Below are the volume per atom and formation energy of 8 crystals of space group P3m1. They were calculated, not measured. The method was PBEsol, and the program was VASP.

```
crystal,volume per atom (Å³),formation energy (eV/atom)
Ni4Au5Sn3,15.978,-0.027
AlCoIr2,13.117,-0.158
CrW3MoN5,9.675,-0.425
VCr2WN4,8.622,-0.796
MgBeCd2S4,21.551,-0.837
Pd4Te5Se3,22.084,-0.353
GaSiCN,10.765,-0.485
MgNiCu,13.079,0.123
```

Sorted by volume per atom, the table starts with VCr2WN4 at 8.622 Å³. It ends with Pd4Te5Se3 at 22.084 Å³. The volumes per atom and the formation energies of these crystals appear unrelated. Split the table into the 3 crystals that contain nitrogen and the others. The mean volume per atom is 9.687 Å³ in the first group. It is 17.162 Å³ in the second.